The defect formation energy, maximum gap near the Fermi level, maximum shift of a host atom and outward shift of the neighbours of 11 point defects in crystals that contain lead were calculated with r2SCAN by means of VASP 6.6.1. The values are reported in the table below.

| crystal | crystal structure | defect | defect formation energy (eV) | max. gap near the Fermi level (eV) | max. shift of a host atom (Å) | mean outward shift of neighbours (Å) |
|---|---|---|---|---|---|---|
| ZrTi2Pb3O9 | Pm | Pb vacancy (6-fold site), cell of 29 atoms | 4.196 | 1.37 | 0.68 | 0.260 |
| PbBi2Te4 | – | Bi vacancy, sheet, cell of 27 atoms | 2.201 | 1.23 | 0.95 | 0.203 |
| Pb5Se2S3 | R-3m | Pb vacancy (site 3 of 3), cell of 29 atoms | 2.519 | 0.97 | 0.16 | 0.146 |
| Sn2Pb3Te4Se | R3m | Pb vacancy (site 2 of 3), cell of 29 atoms | 1.562 | 0.83 | 0.18 | 0.096 |
| HgPbS2 | R3m | Hg-on-Pb antisite, cell of 28 atoms | 0.964 | 1.15 | 0.38 | 0.080 |
| CdPbTeSe | R3m | Pb vacancy, cell of 27 atoms | 1.958 | 0.80 | 0.16 | 0.080 |
| SnPb4TeSe4 | R3m | Se-on-Pb antisite (site 3 of 4), cell of 30 atoms | 2.700 | 0.35 | 0.22 | 0.053 |
| Pb4Se3S | P4/mmm | Se-on-S antisite, cell of 32 atoms | −0.070 | 0.59 | 0.06 | 0.049 |
| PbS | rock salt | S-on-Pb antisite, cell of 32 atoms | 1.761 | 0.31 | 0.28 | 0.036 |
| Pb3TeSe2 | P2/m | Se vacancy (site 3 of 3), cell of 23 atoms | 2.500 | 0.53 | 0.12 | −0.100 |
| Cd2PbTe2Se | Cm | Cd vacancy (site 4 of 4), cell of 35 atoms | 2.432 | 1.49 | 0.25 | −0.117 |

- The values of the defect formation energy extend from −0.070 eV, obtained for the Se-on-S antisite in Pb4Se3S, up to 4.196 eV, obtained for the Pb vacancy in ZrTi2Pb3O9.
- The values of the defect formation energy are scattered without apparent order when they are set against the outward shift of the neighbours.
- Of the crystals listed, 4 contain sulfur. Their mean defect formation energy is 1.294 eV, against 2.507 eV for the others.

The defects are neutral, and their energies refer to atoms exchanged with the pure elements.